## Calculated density and volume per atom of crystals that contain tantalum

We calculated the density and volume per atom of 8 crystals that contain tantalum. The method was PBEsol, and the runs were done in the unnamed plane-wave code. Keep in mind that the mean atomic mass is not computed. It is fixed by the formula.

| crystal | mean atomic mass (u) | density (g/cm³) | volume per atom (Å³) |
|---|---|---|---|
| Ta8Ni3Pt (I4_122) | 151.56 | 15.973 | 15.757 |
| TaAgPtRu (F-43m) | 146.24 | 15.694 | 15.474 |
| ZrTaCu2 (P-6m2) | 99.82 | 10.492 | 15.798 |
| ZrTa3Si8 (Cm) | 71.56 | 7.888 | 15.065 |
| Ta2Al9W (Fmmm) | 65.71 | 7.120 | 15.327 |
| ScTaC2 (P4/mmm) | 62.48 | 9.193 | 11.286 |
| Ta2NiO6 (P-1) | 57.40 | 7.842 | 12.155 |
| Ti3TaC4 (Pm-3m) | 46.57 | 7.593 | 10.186 |

- Ta8Ni3Pt has the highest density here, 15.973 g/cm³. Ta2Al9W has the lowest, 7.120 g/cm³.
- Put the mean atomic mass next to the density. Where the mean atomic mass is higher, the density is mostly higher as well.
- Ta2Al9W and Ta2NiO6 break the pattern. The mean atomic mass of Ta2Al9W is higher: 65.71 u against 57.40 u. But its density is lower: 7.120 g/cm³ against 7.842 g/cm³.
- Here Ta2Al9W loses to Ta2NiO6 in density. Its atoms are heavier, so that cannot be it. Its atoms take more room, at 15.327 Å³ each against 12.155 Å³. Since density is mean atomic mass over volume per atom, that settles it.